This table summarizes formation energy, band gap and volume per atom of 10 crystals that contain sulfur, as computed at the PBE level with VASP.

| crystal | structure | formation energy (eV/atom) | band gap (eV) | volume per atom (Å³) |
|---|---|---|---|---|
| Na4SnS4 | P-42_1c | -0.968 | 2.1 | 24.5 |
| CdS | P3_121 | -0.520 | 0.5 | 23.2 |
| Sn2Pb2TeSeS2 | Pmm2 | -0.409 | 0.0 | 30.1 |
| ZrHfS4 | Pmmn | -1.315 | 0.8 | 20.6 |
| Hg8Te3Se2S3 | P4mm | 0.142 | 0.0 | 36.1 |
| Sn2SeS | Pmm2 | -0.409 | 0.0 | 26.9 |
| In3Te2S | P-3m1 | -0.306 | 0.0 | 28.4 |
| VCrS4 | I-4 | -0.498 | 0.0 | 25.3 |
| Sr2ZnWS6 | Fm-3m | -0.906 | 0.0 | 22.4 |
| Mo4SeS7 | R3m | -0.617 | 0.0 | 18.8 |

The data show a tendency for formation energy to be higher where volume per atom is larger. An exception is Na4SnS4, whose volume per atom of 24.5 Å³ exceeds that of Mo4SeS7 (18.8 Å³), yet whose formation energy (-0.968 eV/atom) is lower than that of Mo4SeS7 (-0.617 eV/atom). With PBE, calculated band gaps tend to fall below measured values.